## Crystals that contain cobalt: maximum atomic spin moment and maximum atomic orbital moment

For 8 crystals that contain cobalt, the table lists maximum atomic spin moment and maximum atomic orbital moment as calculated at the r2SCAN+SOC level in VASP. Before these calculations, I relaxed all structures with r2SCAN. Unlike the other columns, the mean atomic mass is fixed by the formula.

| crystal | structure | mean atomic mass (u) | max. spin moment of an atom (μB) | max. orbital moment of an atom (μB) |
|---|---|---|---|---|
| Mn2AlCo4Ge | P4/mmm | 56 | 3.11 | 0.015 |
| InFeCo2 | Heusler | 72 | 3.02 | 0.051 |
| MnAlCo2 | Heusler | 50 | 2.94 | 0.011 |
| GaFeCo2 | Heusler | 61 | 2.92 | 0.041 |
| CdCoO2 | P4/mmm | 51 | 2.69 | 0.027 |
| CoCu | CsCl type | 61 | 1.81 | 0.104 |
| Co4W | I4/m | 84 | 1.46 | 0.063 |
| Al7Co3Ni2Pt2 | P2/m | 62 | 1.18 | 0.032 |

- The maximum atomic orbital moment ranges from 0.011 μB for MnAlCo2 to 0.104 μB for CoCu.
- As a rule, a larger maximum atomic orbital moment goes with a higher mean atomic mass in this table, with some exceptions.
- The tendency does not hold for CoCu and InFeCo2. Although CoCu has the larger maximum atomic orbital moment, 0.104 μB compared with 0.051 μB, its mean atomic mass of 61 u is lower than the 72 u of InFeCo2.